### Computed minimum direct gaps for a set of crystals of three elements

The table below lists the minimum direct gaps of 19 crystals of three elements, calculated with PBE in CP2K. The geometries used here were obtained from an earlier relaxation with r2SCAN. The mean atomic mass is derived from the formula alone and is included for reference.

| crystal | structure | minimum direct gap (eV) | mean atomic mass (u) |
|---|---|---|---|
| VCu3O4 | I-42m | 0.37 | 38.2 |
| MoTeO6 | P4/mbm | 0.41 | 39.9 |
| CuBiF4 | R-3m | 0.74 | 58.1 |
| WSnO5 | Pmn2_1 | 1.02 | 54.6 |
| GeSnO4 | I4_1/a | 1.31 | 42.6 |
| CaTiO3 | Imma | 2.29 | 27.2 |
| K2SnCl6 | Fm-3m | 2.38 | 45.5 |
| Tl2SnCl6 | Fm-3m | 2.38 | 82.2 |
| Hf3SnO8 | P-4m2 | 2.67 | 65.2 |
| LaTaO4 | P-4m2 | 2.71 | 64.0 |
| Y2Ti2O7 | Fd-3m | 2.85 | 35.0 |
| Zr3N2O3 | Cmc2_1 | 2.89 | 43.7 |
| HfSiO4 | P-42_1m | 3.25 | 45.1 |
| LuGaO3 | R3c | 3.66 | 58.5 |
| Na3VO4 | I-42m | 4.13 | 23.0 |
| LuYO3 | P3m1 | 4.20 | 62.4 |
| ZrHfO4 | Pmmn | 4.23 | 55.6 |
| ZrHf3O8 | P-4m2 | 4.48 | 62.9 |
| Al2SiO5 | Cmcm | 5.79 | 20.3 |

Of the crystals listed, Al2SiO5 has the largest minimum direct gap (5.79 eV) and VCu3O4 the smallest (0.37 eV). Sorting by mean atomic mass does not bring the minimum direct gap into any recognisable order.